Collected below are the minimum direct gaps of 14 crystals with the zinc-blende structure, obtained from G0W0@PBE calculations carried out with VASP 6.6.1. Before these calculations, all structures were relaxed with LDA. Strictly speaking, the mean atomic mass is not an outcome of the calculations but a consequence of the composition given by the formula.

<table>
<tr><th>crystal</th><th>mean atomic mass (u)</th><th>minimum direct gap (eV)</th></tr>
<tr><td>PbTe</td><td>167</td><td>1.508</td></tr>
<tr><td>MgO</td><td>20</td><td>6.000</td></tr>
<tr><td>BN</td><td>12</td><td>11.172</td></tr>
<tr><td>GaP</td><td>50</td><td>3.018</td></tr>
<tr><td>BP</td><td>21</td><td>4.358</td></tr>
<tr><td>AlAs</td><td>51</td><td>3.128</td></tr>
<tr><td>ZnSe</td><td>72</td><td>2.625</td></tr>
<tr><td>AlP</td><td>29</td><td>4.370</td></tr>
<tr><td>CdTe</td><td>120</td><td>1.565</td></tr>
<tr><td>BAs</td><td>43</td><td>4.136</td></tr>
<tr><td>BSb</td><td>66</td><td>3.492</td></tr>
<tr><td>CdSe</td><td>96</td><td>1.421</td></tr>
<tr><td>SrO</td><td>52</td><td>4.941</td></tr>
<tr><td>GaAs</td><td>72</td><td>1.585</td></tr>
</table>

At the upper end of the minimum direct gap values stands BN with 11.172 eV. The lower end is held by CdSe, with 1.421 eV. Where the mean atomic mass is higher, the minimum direct gap is usually smaller. A comparison of SrO with BAs runs the other way. With 52 u against 43 u, the mean atomic mass of SrO is higher, while its minimum direct gap, 4.941 eV against 4.136 eV, is larger. Down the group, the minimum direct gap declines without interruption: BAs 4.136 eV, AlAs 3.128 eV, GaAs 1.585 eV. Taken together, the 4 crystals that contain boron reach a mean minimum direct gap of 5.790 eV. For the remaining crystals the mean is 3.016 eV.